I ran PET-OMat-S calculations in UPET for 15 crystals of space group Immm, and the table collects the resulting density and volume per atom. The mean atomic mass is not a result of the calculations. I read it off the formula.

```
crystal	mean atomic mass (u)	density (g/cm³)	volume per atom (Å³)
ZrTi2C3	37.17	5.5	11.209
Ti2NbN3	38.44	6.3	10.106
Zr2HfO6	50.77	7.6	11.070
Zr2NbN3	52.90	7.5	11.748
HfSn3O8	55.22	7.2	12.663
GaIn2S3	65.92	5.0	22.006
HfIn2N3	75.03	9.3	13.459
FeCo5NiPt	75.54	10.7	11.685
Hf2NbN3	81.98	11.9	11.463
CoRu3	90.54	11.3	13.336
GaIn2Te2Se	105.59	6.3	27.820
WMo3	117.92	12.3	15.884
Pd2Pt	135.97	14.7	15.344
Pb5Se4S	138.39	7.8	29.433
PdPt2	165.53	17.8	15.466
```

Of all the crystals in the table, Pb5Se4S has the largest volume per atom, 29.433 Å³. The smallest volume per atom, 10.106 Å³, belongs to Ti2NbN3. The volume per atom and the mean atomic mass largely move in step: the larger the one, the higher the other, as a rule. GaIn2S3 and CoRu3 break the pattern. With 22.006 Å³, GaIn2S3 has the larger volume per atom (against 13.336 Å³ for CoRu3), while its mean atomic mass of 65.92 u is lower than the 90.54 u of CoRu3. In the series Ti2NbN3 10.106 Å³, Zr2NbN3 11.748 Å³, Hf2NbN3 11.463 Å³, one element goes down its group each time, but the volume per atom neither rises nor falls throughout. On average, the volume per atom is 21.095 Å³ for the 3 crystals that contain indium and 14.117 Å³ for the rest.